# Table of distance to the site's neighbours, density of states near the Fermi level and change in volume per atom for point defects in crystals that contain germanium

The following table holds results for 18 point defects in crystals that contain germanium, namely their distance to the site's neighbours, density of states near the Fermi level and change in volume per atom. These were computed with PBE in Quantum ESPRESSO.

```
crystal     crystal structure                                                              defect  mean distance to neighbours (Å)  DOS within 0.4 eV of the Fermi level (states/eV per atom)  change in volume (%)
CaPd2Ge2               I4/mmm                                                              25% Ga                            2.538                                                      0.519                  0.13
Si4Ge3C                 P-43m                                          Pb-doped, cell of 32 atoms                            2.584                                                      0.135                  2.17
Zr5Ge3               P6_3/mcm                                                            16.7% Ga                            2.975                                                      0.561                  0.40
Ge2SnPb                 P-4m2                                                             6.25% P                            2.717                                                      0.150                 −0.13
Ni2Ge                P6_3/mmc                                                              25% Cd                            2.633                                                      0.658                  4.30
Si7Ge3C4                  R3m                                                               25% P                            2.284                                                      0.273                 11.40
CaLi4CdGe2               R-3m                                          Sc-doped, cell of 32 atoms                            2.997                                                      0.268                 −1.44
NiPdGe                 P4/nmm                                                              25% Fe                            2.838                                                      0.468                 −1.63
WSiGe                      Cm                                                            11.1% Bi                            2.807                                                      0.244                  3.19
SiGe2Sn                   R3m  Bi-doped, +3% biaxial strain in the (0001) plane, cell of 28 atoms                            2.780                                                      0.148                  0.22
SiGeSn2                  Pmm2                     25% As, +0.5% biaxial strain in the (001) plane                            2.645                                                      0.334                 −1.90
Ge4Sn                   I-4m2                                                            12.5% Sb                            2.802                                                      0.285                  7.15
Mo3Ge                   Pm-3n                                                            12.5% Ga                            2.775                                                      0.517                  0.00
Nb5Ge3                 I4/mcm                                                            16.7% Bi                            2.840                                                      0.528                  4.53
NbSi5Ge3C3               P3m1                                                             16.7% N                            2.007                                                      0.308                  0.96
NiPtGe                  I-4m2                                                            12.5% Zn                            2.631                                                      0.382                  1.64
Si3Ge4Sn                 P3m1                                          Bi-doped, cell of 32 atoms                            2.725                                                      0.152                  0.97
TiSiGe                     P2                                                              25% Sc                            2.951                                                      0.447                  3.78
```

The largest distance to the site's neighbours in the table belongs to Sc-doped CaLi4CdGe2 (2.997 Å), and the smallest to NbSi5Ge3C3 with 16.7% N (2.007 Å). The values in the table do not show any clear tendency linking the distance to the site's neighbours with the density of states near the Fermi level. Among the crystals, 3 contain carbon. Their mean distance to the site's neighbours is 2.292 Å, compared with 2.777 Å for the remaining ones. The crystals Ge4Sn with 12.5% Sb and Mo3Ge with 12.5% Ga have nearly the same distance to the site's neighbours, 2.802 Å and 2.775 Å, but clearly different values of the density of states near the Fermi level, 0.285 states/eV per atom and 0.517 states/eV per atom.